## Data set on point defects in crystals that contain nickel: change in volume per atom, distance to the site's neighbours and density of states near the Fermi level

This section reports the change in volume per atom, distance to the site's neighbours and density of states near the Fermi level of 11 point defects in crystals that contain nickel. The values were calculated with VASP, using PBE.

| crystal | crystal structure | defect | change in volume (%) | mean distance to neighbours (Å) | DOS within 0.4 eV of the Fermi level (states/eV per atom) |
|---|---|---|---|---|---|
| NiSi2 | fluorite | 12.5% Co | -1.08 | 2.321 | 0.3 |
| CoNi2Si6 | P-3m1 | 12.5% Cu | 1.14 | 2.404 | 0.2 |
| YNi2 | cubic Laves | Rh-doped, cell of 24 atoms | 0.99 | 2.608 | 0.7 |
| Al2Ni3Pt3 | Pmmm | 12.5% Fe, +2.4% biaxial strain in the (001) plane | -0.04 | 2.620 | 0.8 |
| Ni2PtIrSi4 | Pm | 12.5% Pd, −1% biaxial strain in the (100) plane | 0.90 | 2.644 | 0.3 |
| Ni7PdSi4Ge4 | Pm | 25% In | 3.03 | 2.670 | 0.3 |
| Ni3PtSi4 | R3 | 12.5% Al | 0.15 | 2.670 | 0.4 |
| MnNi2Sb | Heusler | 25% Li | 2.83 | 2.677 | 0.5 |
| TiNiSi2 | Pmn2_1 | 12.5% Hf | 1.25 | 2.794 | 0.4 |
| Ti2NiPtSi4 | Pm | 12.5% Bi | 7.02 | 2.870 | 0.6 |
| La7Ni3 | P6_3mc | 16.7% Pd | 1.40 | 3.028 | 1.2 |

In general, the distance to the site's neighbours is larger where the change in volume per atom is larger. Compare CoNi2Si6 with 12.5% Cu and Ni3PtSi4 with 12.5% Al: the change in volume per atom is larger for CoNi2Si6 with 12.5% Cu (1.14 % against 0.15 %), whereas the distance to the site's neighbours of CoNi2Si6 with 12.5% Cu is smaller (2.404 Å against 2.670 Å). This does not follow the tendency. The distances to the site's neighbours range from 2.321 Å for NiSi2 with 12.5% Co to 3.028 Å for La7Ni3 with 16.7% Pd.